# Point defects in crystals that contain indium: defect formation energy, maximum shift of a host atom and gap between filled and empty levels

The table lists defect formation energy, maximum shift of a host atom and gap between filled and empty levels for 8 point defects in crystals that contain indium, calculated with r2SCAN+D4 in the unnamed code.

```
crystal      crystal structure                                             defect  defect formation energy (eV)  max. shift of a host atom (Å)  gap between filled and empty levels (eV)
AlGaIn2O6                P-6m2                Ga-on-In antisite, cell of 30 atoms                          -0.3                          0.134                                     2.455
AlGa3In2N6                P3m1  Al-on-In antisite (site 2 of 2), cell of 36 atoms                          -3.6                          0.241                                     1.094
GaIn3TeSe3                P3m1                  Se interstitial, cell of 33 atoms                           1.6                          1.114                                     0.787
InCuSe2                  P-4m2                       Se vacancy, cell of 31 atoms                           2.3                          0.566                                     0.460
AgInTe2                  P-4m2                       Te vacancy, cell of 31 atoms                           2.2                          0.698                                     0.389
Ga4In3As2P5                 Cm          P vacancy (site 3 of 5), cell of 27 atoms                           3.0                          0.474                                     0.000
GaInN2                     R3m                  In interstitial, cell of 29 atoms                           6.4                          2.105                                     0.000
In4PN3                   P-43m                  In interstitial, cell of 33 atoms                           2.4                          2.139                                     0.000
```

The defect formation energy and the gap between filled and empty levels tend to move in opposite directions: a higher defect formation energy usually comes with a smaller gap between filled and empty levels. The tendency does not hold for the Ga-on-In antisite in AlGaIn2O6 and the Al-on-In antisite in AlGa3In2N6. The defect formation energy of the Ga-on-In antisite in AlGaIn2O6 is higher, at -0.3 eV against -3.6 eV, but its gap between filled and empty levels is larger: 2.455 eV against 1.094 eV.